## Computed minimum direct gap, volume per atom and density for crystals of three elements

The table collects MS-B86bl results from VASP 6.6.1 for the minimum direct gap, volume per atom and density of 12 crystals of three elements. We take the mean atomic mass from the formula, so it does not depend on the calculations.

\begin{tabular}{lrrrrr}
\hline
crystal & structure & minimum direct gap (eV) & volume per atom (Å³) & mean atomic mass (u) & density (g/cm³) \\
\hline
LiAlSe2 & I-42d & 3.6 & 23.954 & 48 & 3.3 \\
MgSiAs2 & I-42d & 1.5 & 23.927 & 51 & 3.5 \\
LiNbSe3 & R3c & 1.0 & 22.819 & 67 & 4.9 \\
Al2InP3 & P3m1 & 2.3 & 22.520 & 44 & 3.2 \\
Al6SbP5 & P3m1 & 0.8 & 22.214 & 37 & 2.7 \\
Al2GaP3 & P3m1 & 2.4 & 20.780 & 36 & 2.9 \\
SiSn6O8 & F-43m & 1.9 & 18.784 & 58 & 5.1 \\
NaCdF3 & cubic perovskite & 4.8 & 17.578 & 38 & 3.6 \\
YCuO2 & P6\_3/mmc & 2.9 & 15.671 & 46 & 4.9 \\
MgZn2O3 & P3m1 & 1.4 & 12.268 & 34 & 4.6 \\
TiZnO3 & R-3 & 3.3 & 10.632 & 32 & 5.0 \\
LiAlO2 & I-42d & 5.7 & 10.387 & 16 & 2.6 \\
\hline
\end{tabular}

The largest volume per atom belongs to LiAlSe2, with 23.954 Å³. At the other end, the volume per atom of LiAlO2 is smallest, with 10.387 Å³. A larger volume per atom largely goes together with a higher mean atomic mass, though not for every pair of crystals. Al2InP3 departs from this trend: its volume per atom is larger than that of SiSn6O8 (22.520 Å³ against 18.784 Å³), yet its mean atomic mass is lower (44 u against 58 u).